Crystals that contain platinum: effective hole mass and minimum direct gap

Computed with LDA (SIESTA 5.4.2): effective hole mass and minimum direct gap for 10 crystals that contain platinum.

| crystal | hole mass (mₑ) | minimum direct gap (eV) |
|---|---|---|
| Li8PtO6 (R-3) | 2.34 | 2.221 |
| HfPtSi (half-Heusler) | 0.46 | 2.115 |
| ZrPtGe (half-Heusler) | 0.41 | 1.900 |
| HfPtGe (half-Heusler) | 0.35 | 1.707 |
| Ti4PdPt3Si4 (P-43m) | 0.80 | 0.868 |
| Ti4PdPt3Ge4 (P-43m) | 0.69 | 0.857 |
| Ti4PdPt3Sn4 (P-43m) | 0.80 | 0.785 |
| HfPtSe2S2 (P2/m) | 0.48 | 0.517 |
| PtIClO8 (R3) | 2.41 | 0.413 |
| PtS (P4_2/mmc) | 0.32 | 0.344 |

The minimum direct gap says little about the effective hole mass here.